## Calculated density of states near the Fermi level and formation energy for crystals of space group Pmm2 that contain indium

Density of states near the Fermi level and formation energy were calculated for 8 crystals of space group Pmm2 that contain indium with PBEsol in VASP and are collected below.

| crystal | DOS within 0.2 eV of the Fermi level (states/eV per atom) | formation energy (eV/atom) |
|---|---|---|
| Ta3Nb3In2 | 1.464 | 0.05 |
| In2Au4PdSn | 0.315 | -0.15 |
| In3Cu3Sn2 | 0.376 | 0.15 |
| InBAsN | 0.278 | -0.09 |
| GaIn3SbN3 | 0.137 | 0.06 |
| MgInB2C2 | 0.178 | 0.32 |
| In2Co3Pd3Sn2 | 0.895 | -0.12 |
| LiMn2InO4 | 0.142 | -1.49 |

Of all entries, MgInB2C2 has the highest formation energy and LiMn2InO4 the lowest (0.32 eV/atom and -1.49 eV/atom). No clear relation between formation energy and density of states near the Fermi level in this table.